**Calculated outward shift of the neighbours and maximum shift of a host atom of cadmium vacancies in crystals that contain tellurium**

Each row is one of 10 cadmium vacancies in crystals that contain tellurium. The columns give the outward shift of the neighbours and maximum shift of a host atom. These were calculated in VASP 6.6.1 with PBEsol.

| crystal | crystal structure | defect | mean outward shift of neighbours (Å) | max. shift of a host atom (Å) |
|---|---|---|---|---|
| Cd2TeS | R3m | Cd vacancy (next to 1 S and 3 Te), cell of 27 atoms | −0.379 | 0.46 |
| MgCd2Hg3Te6 | P3m1 | Cd vacancy (site 2 of 2), cell of 35 atoms | −0.295 | 0.42 |
| ZnCdTe2 | P-4m2 | Cd vacancy, cell of 31 atoms | −0.292 | 0.30 |
| Cd2TeSe | R3m | Cd vacancy (next to 1 Se and 3 Te), cell of 27 atoms | −0.364 | 0.41 |
| Mg2ZnCdTe4 | P3m1 | Cd vacancy, cell of 31 atoms | −0.266 | 0.33 |
| HgCdTe2 | R3m | Cd vacancy (site 2 of 2), cell of 31 atoms | −0.275 | 0.38 |
| MgZnCd3Te5 | Cm | Cd vacancy (site 2 of 3), cell of 29 atoms | −0.303 | 0.34 |
| Cd3TeSe2 | P3m1 | Cd vacancy (site 6 of 6), cell of 35 atoms | −0.149 | 0.32 |
| Cd6Te3Se2S | P3m1 | Cd vacancy (site 2 of 6), cell of 35 atoms | −0.172 | 0.37 |
| CdSnTe2 | R-3m | Cd vacancy, cell of 27 atoms | 0.024 | 0.10 |

The outward shift of the neighbours ranges from −0.379 Å for the Cd vacancy in Cd2TeS to 0.024 Å for the Cd vacancy in CdSnTe2. The outward shift of the neighbours and the maximum shift of a host atom tend to move in opposite directions. A larger outward shift of the neighbours mostly goes with a smaller maximum shift of a host atom. The Cd vacancy in Cd6Te3Se2S is an exception. Its outward shift of the neighbours is larger than that of the Cd vacancy in ZnCdTe2 (−0.172 Å against −0.292 Å). But its maximum shift of a host atom is larger: 0.37 Å against 0.30 Å.